A table of volume per atom and density for crystals of space group R-3

For 12 crystals of space group R-3 we calculated the volume per atom and density with MACE-MPA-0, using MACE, and the results are collected in the table below. The column of mean atomic masses is derived from the formulas, not from the calculations.

| crystal | mean atomic mass (u) | volume per atom (Å³) | density (g/cm³) |
|---|---|---|---|
| LiRhF6 | 28.0 | 13.64 | 3.41 |
| La4ZrHf2O12 | 62.9 | 13.90 | 7.52 |
| TiGeO3 | 33.7 | 14.67 | 3.81 |
| MnMo6Se8 | 84.2 | 20.33 | 6.88 |
| Ti8O13 | 28.1 | 11.78 | 3.97 |
| InTlF6 | 54.1 | 16.92 | 5.31 |
| Ir3RuSe8 | 109.1 | 18.46 | 9.82 |
| LiAsF6 | 24.5 | 13.38 | 3.04 |
| Fe2S3O12 | 23.5 | 13.65 | 2.86 |
| AgNbO3 | 49.8 | 14.25 | 5.80 |
| Pd3PtSe8 | 95.5 | 20.28 | 7.82 |
| TiTaAl10 | 41.6 | 15.81 | 4.37 |

The largest volume per atom in the table belongs to MnMo6Se8, at 20.33 Å³, while Ti8O13 has the smallest, at 11.78 Å³. On the whole, crystals with a larger volume per atom also tend to have a higher mean atomic mass, although the trend is not without exceptions. A counterexample is Fe2S3O12, whose volume per atom (13.65 Å³) is larger than that of Ti8O13 (11.78 Å³) but whose mean atomic mass (23.5 u) is lower than the value for Ti8O13 (28.1 u). Taken as a group, the 3 crystals that contain selenium average 19.69 Å³ in volume per atom, against 14.22 Å³ for all other entries. A similar volume per atom, 13.90 Å³ for La4ZrHf2O12 and 13.65 Å³ for Fe2S3O12, does not mean a similar mean atomic mass here: the values are 62.9 u and 23.5 u.